## A table of density and volume per atom for crystals that contain zirconium

For this exercise we took 8 crystals that contain zirconium and calculated their density and volume per atom with MS-B86bl, using VASP. The results are in the table. Unlike the other columns, the mean atomic mass needed no calculation. We worked it out from the formula.

| crystal | structure | mean atomic mass (u) | density (g/cm³) | volume per atom (Å³) |
|---|---|---|---|---|
| Zr2AlN | R-3m | 56 | 5.61 | 16.524 |
| Zr3Ag | I4/mmm | 95 | 7.47 | 21.208 |
| Zr3Sn | I4/mmm | 98 | 7.26 | 22.447 |
| Zr2Ti2CuAg | P4mm | 75 | 6.81 | 18.268 |
| ZrTiCu | P4/nmm | 68 | 6.46 | 17.368 |
| SrZrO3 | I4/mcm | 45 | 5.29 | 14.249 |
| ZrTiAg | P4/nmm | 82 | 7.14 | 19.144 |
| Sr2ZrHfO6 | I4/m | 54 | 6.39 | 14.059 |

Looking down the density column, we found the largest value for Zr3Ag (7.47 g/cm³) and the smallest for SrZrO3 (5.29 g/cm³). Next we compared the mean atomic mass with the density. Crystals with a higher mean atomic mass mostly had a higher density as well, though not in every case. The trend breaks for Zr2AlN and Sr2ZrHfO6. Although the mean atomic mass of Zr2AlN is higher (56 u, compared with 54 u for Sr2ZrHfO6), the density of Zr2AlN is lower (5.61 g/cm³, compared with 6.39 g/cm³). Although the atoms of Zr2AlN were heavier, it was the less dense of the two. The reason was that they took up more room: 16.524 Å³ per atom against 14.059 Å³ for Sr2ZrHfO6. Density is the mean atomic mass divided by the volume per atom, so the larger volume more than made up for the extra mass.